# Calculated maximum gap near the Fermi level and maximum atomic spin moment of point defects in crystals that contain fluorine

For 20 point defects in crystals that contain fluorine, the maximum gap near the Fermi level and maximum atomic spin moment below were calculated with PBEsol in GPAW.

```
crystal     crystal structure                                                                  defect  max. gap near the Fermi level (eV)  max. spin moment of an atom (μB)
CoF2                 P4_2/mnm     Al-doped, −1.6% biaxial strain in the (001) plane, cell of 24 atoms                               0.252                             2.570
CrF2                   P2_1/c     Ag-doped, −1.2% biaxial strain in the (100) plane, cell of 36 atoms                               0.335                             3.459
PdF4                   I4_1md                                              Co-doped, cell of 30 atoms                               0.429                             0.668
MnNiF4                   Cmmm                                            Ni vacancy, cell of 23 atoms                               0.478                             4.014
CrF3                     R-3c                                              Ni-doped, cell of 32 atoms                               0.949                             2.703
CsRbNiF6                F-43m                                              Ba-doped, cell of 36 atoms                               1.455                             0.187
Cs2PtF6                 Fm-3m                                            Pt vacancy, cell of 35 atoms                               1.696                             0.654
Cs2MnF6                 Fm-3m                                            Mn vacancy, cell of 35 atoms                               1.806                             2.691
TlGeF3                      –                                       Cd-doped, sheet, cell of 20 atoms                               1.977                             0.267
CdSnF6                    R-3  Sn vacancy, +1.2% biaxial strain in the (0001) plane, cell of 31 atoms                               2.033                             0.738
ScHF2                  P4/mmm                                                                 6.25% O                               2.407                             0.228
AlTlF4                 P4/mmm                                                                 6.25% O                               3.126                             0.383
BaBrF                  P4/nmm                                             F vacancy, cell of 23 atoms                               3.574                             0.027
Ba2HF3                    R3m                                               O-doped, cell of 24 atoms                               3.989                             0.259
CaF2                 fluorite                                               S-doped, cell of 48 atoms                               4.730                             0.413
MgF2                 P4_2/mnm    F vacancy, −2.4% biaxial strain in the (001) plane, cell of 23 atoms                               4.819                             0.044
RbKAs2F12                 P-1                                              Ge-doped, cell of 32 atoms                               5.229                             0.116
Rb2Zr3OF12               R-3m                                       Rb interstitial, cell of 37 atoms                               5.606                             0.151
BaSr3F8                  R-3m                                              Na-doped, cell of 36 atoms                               6.693                             0.078
CsHF2                  I4/mcm                                            Cs vacancy, cell of 31 atoms                               6.798                             0.047
```

Where the maximum atomic spin moment is larger, the maximum gap near the Fermi level tends to be smaller. The tendency does not hold for S-doped CaF2 against Ba-doped CsRbNiF6. With a maximum atomic spin moment of 0.413 μB against 0.187 μB, S-doped CaF2 still has a maximum gap near the Fermi level of 4.730 eV, which is larger than the 1.455 eV of Ba-doped CsRbNiF6. Those that contain barium, 3 in all, average 4.752 eV in maximum gap near the Fermi level. The remaining crystals average 2.596 eV.